Crystals that contain germanium: calculated effective electron mass, band gap and effective hole mass

Using VASP, I obtained the effective electron mass, band gap and effective hole mass of 7 crystals that contain germanium at the revTPSS level. These calculated values are listed in the table. All calculations start from structures that I relaxed previously with PBEsol. Unlike the other columns, the mean atomic mass is not a result of the calculations but is fixed by the formula.

```
crystal	structure	electron mass (mₑ)	band gap (eV)	mean atomic mass (u)	hole mass (mₑ)
Sr4Ca4GeSn3	Pm	0.217	0.3	78.3	0.351
Sr2Ca2GeSn	Pmn2_1	0.213	0.3	74.5	0.361
Sr4Ca4Ge3Sn	Pm	0.214	0.4	70.6	0.374
ZnGeP2	I-42d	0.340	1.2	50.0	0.198
SiGeSn2O8	Pm	0.231	1.7	38.8	1.507
Si7Ge	R3m	0.260	0.5	33.7	0.211
Si2GeSnO8	P3m1	0.568	2.9	31.3	2.175
```

On the whole, the effective electron mass rises with the band gap: where the band gap is larger, the effective electron mass is mostly larger too. I find a departure from this tendency in Sr4Ca4Ge3Sn and Sr4Ca4GeSn3. The band gap is 0.4 eV for Sr4Ca4Ge3Sn and 0.3 eV for Sr4Ca4GeSn3, so it is larger for Sr4Ca4Ge3Sn, yet the effective electron mass of Sr4Ca4Ge3Sn, 0.214 mₑ, is smaller than the 0.217 mₑ of Sr4Ca4GeSn3.

Of the crystals in the table, 3 contain calcium. Their effective electron mass averages 0.215 mₑ, against 0.350 mₑ for all others. The calculated effective electron mass is smallest for Sr2Ca2GeSn, with 0.213 mₑ, and largest for Si2GeSnO8, with 0.568 mₑ.